**Table of formation energy and effective hole mass for crystals that contain aluminium**

Calculations with LDA, performed in SIESTA 5.4.2, yield the formation energy and effective hole mass of the 16 crystals that contain aluminium listed below. The column of mean atomic masses does not derive from the calculations. It follows from the composition given by the formula.

```json
[
  {"crystal": "AlB7As8", "structure": "Imm2", "formation energy (eV/atom)": 0.53, "mean atomic mass (u)": 43.88, "hole mass (mₑ)": 0.7},
  {"crystal": "Al2Ga2InSb5", "structure": "Cm", "formation energy (eV/atom)": -0.13, "mean atomic mass (u)": 91.70, "hole mass (mₑ)": 0.1},
  {"crystal": "Al5GaSb4As2", "structure": "C2", "formation energy (eV/atom)": -0.23, "mean atomic mass (u)": 70.13, "hole mass (mₑ)": 0.2},
  {"crystal": "AlGaSbP", "structure": "P3m1", "formation energy (eV/atom)": -0.26, "mean atomic mass (u)": 62.36, "hole mass (mₑ)": 0.2},
  {"crystal": "Al2SbAs", "structure": "R3m", "formation energy (eV/atom)": -0.30, "mean atomic mass (u)": 62.66, "hole mass (mₑ)": 0.2},
  {"crystal": "AlGaIn2P4", "structure": "R3m", "formation energy (eV/atom)": -0.32, "mean atomic mass (u)": 56.28, "hole mass (mₑ)": 0.2},
  {"crystal": "AlGaInP3", "structure": "Imm2", "formation energy (eV/atom)": -0.39, "mean atomic mass (u)": 50.74, "hole mass (mₑ)": 0.2},
  {"crystal": "Al6SbAs5", "structure": "P3m1", "formation energy (eV/atom)": -0.42, "mean atomic mass (u)": 54.86, "hole mass (mₑ)": 0.3},
  {"crystal": "GaAlP2", "structure": "R3m", "formation energy (eV/atom)": -0.50, "mean atomic mass (u)": 39.66, "hole mass (mₑ)": 0.3},
  {"crystal": "AlBPN", "structure": "P3m1", "formation energy (eV/atom)": -0.61, "mean atomic mass (u)": 20.69, "hole mass (mₑ)": 0.4},
  {"crystal": "Al4In4Se5S3", "structure": "Pm", "formation energy (eV/atom)": -0.68, "mean atomic mass (u)": 66.14, "hole mass (mₑ)": 0.3},
  {"crystal": "Al3Se2S", "structure": "Cm", "formation energy (eV/atom)": -0.81, "mean atomic mass (u)": 45.16, "hole mass (mₑ)": 0.4},
  {"crystal": "Al2CuAgS4", "structure": "I-4", "formation energy (eV/atom)": -0.90, "mean atomic mass (u)": 44.20, "hole mass (mₑ)": 0.7},
  {"crystal": "Sc4AlInN6", "structure": "Pm", "formation energy (eV/atom)": -1.98, "mean atomic mass (u)": 33.81, "hole mass (mₑ)": 0.6},
  {"crystal": "Al2GaInO6", "structure": "P-3m1", "formation energy (eV/atom)": -2.73, "mean atomic mass (u)": 33.45, "hole mass (mₑ)": 1.4},
  {"crystal": "Sr2VAlO6", "structure": "Fm-3m", "formation energy (eV/atom)": -3.38, "mean atomic mass (u)": 34.92, "hole mass (mₑ)": 1.0}
]
```

The highest formation energy in the table belongs to AlB7As8, with 0.53 eV/atom, and the lowest to Sr2VAlO6, with -3.38 eV/atom. Crystals with a larger effective hole mass tend to have a lower formation energy. The tendency does not hold for AlB7As8 and AlGaInP3. With an effective hole mass of 0.7 mₑ, AlB7As8 exceeds AlGaInP3 (0.2 mₑ), but the formation energy of AlB7As8, 0.53 eV/atom, is higher than that of AlGaInP3, -0.39 eV/atom. A mean formation energy of -0.10 eV/atom is found for the 4 crystals that contain arsenic, and one of -1.06 eV/atom for the rest.